# Mean nearest-neighbour distance and density of crystals of space group P2_1

The table lists the mean nearest-neighbour distance and density of 20 crystals of space group P2_1, calculated with PBEsol in VASP.

| crystal | mean nearest-neighbour distance (Å) | density (g/cm³) |
|---|---|---|
| Pd2Sb2PI | 2.57 | 7.861 |
| ZnBeHg2 | 2.43 | 11.121 |
| Pt4Si3Ge | 2.43 | 12.786 |
| Re2SiGe | 2.42 | 13.979 |
| NiPdSi2 | 2.40 | 7.275 |
| CoReGe2 | 2.39 | 11.996 |
| Ga2FeCo | 2.38 | 8.600 |
| CrMoSi2 | 2.36 | 6.492 |
| InCo2As | 2.35 | 9.175 |
| FePdAs2Se2 | 2.35 | 7.808 |
| NiPtSi2 | 2.33 | 9.592 |
| Ru2SiC | 2.09 | 8.476 |
| LuNbO4 | 2.01 | 8.097 |
| YAlInN3 | 2.00 | 5.345 |
| ScAlInN3 | 1.97 | 4.814 |
| Pt2SbN3 | 1.78 | 10.559 |
| TiGeO4 | 1.76 | 2.739 |
| SiC | 1.72 | 3.207 |
| Na2PHO4 | 1.59 | 2.579 |
| AlPO4 | 1.56 | 2.122 |

The mean nearest-neighbour distance and the density tend to increase together across the table. NiPdSi2 departs from this tendency: its mean nearest-neighbour distance is larger than that of Pt2SbN3 (2.40 Å against 1.78 Å), yet its density is lower (7.275 g/cm³ against 10.559 g/cm³). The largest and smallest values of the mean nearest-neighbour distance are those of Pd2Sb2PI (2.57 Å) and AlPO4 (1.56 Å).